Calculated distance to the site's neighbours and change in volume per atom of silicon-doped crystals that contain arsenic

Listed here are 13 silicon-doped crystals that contain arsenic with their distance to the site's neighbours and change in volume per atom. The values were calculated with PBE, using GPAW.

| crystal | crystal structure | defect | mean distance to neighbours (Å) | change in volume (%) |
|---|---|---|---|---|
| In6SbAs4P | R3 | Si-doped, cell of 24 atoms | 2.5947 | -0.57 |
| Ga3In3SbAs5 | Cm | Si-doped, cell of 36 atoms | 2.5024 | -0.33 |
| InAs | zinc blende | Si-doped, cell of 32 atoms | 2.5943 | -0.30 |
| Al3Ga2InAs6 | Cm | Si-doped, cell of 24 atoms | 2.4777 | -0.17 |
| Al2Ga3In3As8 | P3m1 | Si-doped, cell of 48 atoms | 2.4746 | 0.03 |
| GaIn2As3 | P3m1 | Si-doped, cell of 36 atoms | 2.4600 | 0.08 |
| GaAlAs2 | Pmn2_1 | Si-doped, cell of 32 atoms | 2.4361 | 0.17 |
| Ga2InAs3 | P3m1 | Si-doped, cell of 24 atoms | 2.4634 | 0.26 |
| Ga3InAs4 | R3m | Si-doped, cell of 32 atoms | 2.4676 | 0.35 |
| GaInAs2 | R3m | Si-doped, cell of 28 atoms | 2.4669 | 0.35 |
| AlGa4As5 | R3m | Si-doped, cell of 40 atoms | 2.4418 | 0.43 |
| GaAs | wurtzite | Si-doped, cell of 36 atoms | 2.4253 | 0.48 |
| Ga3AlAs4 | Amm2 | Si-doped, cell of 32 atoms | 2.4494 | 0.50 |

At one end of the range stands Si-doped Ga3AlAs4, with a change in volume per atom of 0.50 %. At the other stands Si-doped In6SbAs4P, with -0.57 %. A larger change in volume per atom generally goes with a smaller distance to the site's neighbours in this table, with some exceptions. The tendency does not hold for Si-doped Ga3InAs4 and Si-doped GaIn2As3. With a change in volume per atom of 0.35 %, Si-doped Ga3InAs4 exceeds Si-doped GaIn2As3 (0.08 %), while its distance to the site's neighbours of 2.4676 Å is larger than the 2.4600 Å of Si-doped GaIn2As3. A mean change in volume per atom of -0.03 % is found for the 9 crystals that contain indium, and one of 0.40 % for the remainder.